## Band gaps of crystals that contain lead

The band gaps shown here for 7 crystals that contain lead were not measured but calculated, with r2SCAN as implemented in VASP. The crystal structures had been relaxed beforehand with PBE. Values of the mean atomic mass were taken from the chemical formula and did not come from the calculations.

| crystal | structure | band gap (eV) | mean atomic mass (u) |
|---|---|---|---|
| HfTiPb2O6 | Pmm2 | 2.7 | 73.68 |
| SrTi2PbO6 | I4mm | 2.4 | 48.65 |
| Pb5SeS4 | R-3m | 0.7 | 124.32 |
| GePbC2 | P-4m2 | 0.4 | 75.96 |
| FeMoPbP | Pm | 0.0 | 97.49 |
| BaPb | Cmcm | 0.0 | 172.26 |
| Cd3Pb3B2C2 | P-6m2 | 0.0 | 100.45 |

In most cases, a higher mean atomic mass was accompanied by a smaller band gap. An exception to this tendency was Pb5SeS4: its mean atomic mass was higher than that of FeMoPbP (124.32 u against 97.49 u), yet its band gap was larger (0.7 eV against 0.0 eV).